### Calculated mean nearest-neighbour distance and surface energy of films with (100) faces that contain platinum

All entries in the table below, the mean nearest-neighbour distance and surface energy of 11 films with (100) faces that contain platinum, are results of calculations with MACE-MPA-0 performed in MACE.

```json
[
  {"crystal": "PdPtW(100)", "crystal structure": "Imm2", "film": "4.1 Å", "mean nearest-neighbour distance (Å)": 2.64, "surface energy (J/m²)": 2.72},
  {"crystal": "Pd3Pt2(100)", "crystal structure": "C2/m", "film": "12.1 Å", "mean nearest-neighbour distance (Å)": 2.74, "surface energy (J/m²)": 1.71},
  {"crystal": "Cu2Pt(100)", "crystal structure": "I4/mmm", "film": "6.9 Å", "mean nearest-neighbour distance (Å)": 2.52, "surface energy (J/m²)": 1.65},
  {"crystal": "Al2NiPt(100)", "crystal structure": "P2_1", "film": "4.7 Å", "mean nearest-neighbour distance (Å)": 2.49, "surface energy (J/m²)": 1.41},
  {"crystal": "NiPtGe(100)", "crystal structure": "Pmmn", "film": "4.2 Å", "mean nearest-neighbour distance (Å)": 2.37, "surface energy (J/m²)": 1.21},
  {"crystal": "Pt2SiGe(100)", "crystal structure": "Pmn2_1", "film": "7.3 Å", "mean nearest-neighbour distance (Å)": 2.44, "surface energy (J/m²)": 1.20},
  {"crystal": "LaPt2SiGe(100)", "crystal structure": "P4/nmm", "film": "8.7 Å", "mean nearest-neighbour distance (Å)": 2.59, "surface energy (J/m²)": 1.04},
  {"crystal": "BaPtSi3(100)", "crystal structure": "I4mm", "film": "8.8 Å", "mean nearest-neighbour distance (Å)": 2.63, "surface energy (J/m²)": 0.79},
  {"crystal": "Pt3Te2Se4(100)", "crystal structure": "C2/m", "film": "13.4 Å", "mean nearest-neighbour distance (Å)": 2.54, "surface energy (J/m²)": 0.62},
  {"crystal": "PtBi2(100)", "crystal structure": "I4/mmm", "film": "8.5 Å", "mean nearest-neighbour distance (Å)": 2.87, "surface energy (J/m²)": 0.47},
  {"crystal": "Na4PdPtAs4(100)", "crystal structure": "C2/m", "film": "13.6 Å", "mean nearest-neighbour distance (Å)": 2.73, "surface energy (J/m²)": 0.27}
]
```

The surface energy spans a range from 0.27 J/m² for Na4PdPtAs4(100) to 2.72 J/m² for PdPtW(100). Knowing the surface energy of a crystal here tells us little about its mean nearest-neighbour distance, since the two do not appear to be related in any clear way.